### Comparing volume per atom and density across elemental crystals

For 10 elemental crystals, we compute the volume per atom and density with PBEsol, using the unnamed code, and collect the results in the table below.

\begin{tabular}{lrrr}
\hline
crystal & structure & volume per atom (Å³) & density (g/cm³) \\
\hline
Rb & Pm-3n & 87.10 & 1.6 \\
Na & P-1 & 37.81 & 1.0 \\
Na & bcc & 36.35 & 1.1 \\
Li & P3\_121 & 20.31 & 0.6 \\
Si & P6\_3/mmc & 20.03 & 2.3 \\
Ga & I4\_1/amd & 18.37 & 6.3 \\
Mo & fcc & 15.53 & 10.3 \\
Pd & bcc & 14.67 & 12.0 \\
Fe & R-3m & 13.08 & 7.1 \\
C & P-1 & 9.42 & 2.1 \\
\hline
\end{tabular}

The volume per atom ranges from 9.42 Å³ for C up to 87.10 Å³ for Rb. Crystals with a higher density tend to have a smaller volume per atom. Rb does not follow this trend. Its density is higher than that of Li (1.6 g/cm³ against 0.6 g/cm³), but its volume per atom is larger (87.10 Å³ against 20.31 Å³). In Rb each atom has more room than in Li, but the atoms are heavier, at 85 u on average against 7 u. Density is mean atomic mass divided by volume per atom, so the greater mass makes Rb the denser of the two. Likewise, Mo does not follow the tendency when we compare it with C. Its density is higher, 10.3 g/cm³ against 2.1 g/cm³, but its volume per atom is larger, 15.53 Å³ against 9.42 Å³. Why is Mo denser than C when its volume per atom is larger? Its atoms weigh 96 u on average, while those of C weigh 12 u. With density given by mean atomic mass over volume per atom, the heavier atoms outweigh the larger volume.